The following table gives surface energy and band gap for 13 films that contain oxygen. The values were obtained from PBEsol calculations performed with FLEUR MaX-R8.1.

| crystal | crystal structure | film | surface energy (J/m²) | band gap (eV) |
|---|---|---|---|---|
| Ba2RuO4(001) | I4/mmm | 20.0 Å | 0.44 | 0.000 |
| LaO(110) | rock salt | 9.0 Å | 1.49 | 0.000 |
| Ce2O3(0001) | P-3m1 | 11.9 Å | 0.81 | 0.000 |
| MnO(001) | rock salt | 10.8 Å | 0.65 | 0.000 |
| CdO(110) | rock salt | 8.3 Å | 1.36 | 0.000 |
| ZnO(001) | rock salt | 12.8 Å | 0.77 | 0.803 |
| Mg2CdO3(110) | I4/mmm | 8.9 Å | 0.64 | 1.458 |
| In2O3(0001) | R-3c | 7.3 Å | 1.12 | 1.637 |
| ScInO3(100) | C2/m | 11.5 Å | 1.00 | 2.062 |
| MgO(110) | rock salt | 13.4 Å | 2.32 | 2.183 |
| CaO(001) | rock salt | 11.9 Å | 0.73 | 3.299 |
| ZrHfO4(010) | Pmmn | 7.1 Å | 1.11 | 3.471 |
| La2O3(0001) | P-3m1 | 6.0 Å | 0.76 | 3.955 |

Within this set, the surface energy shows no consistent dependence on the band gap.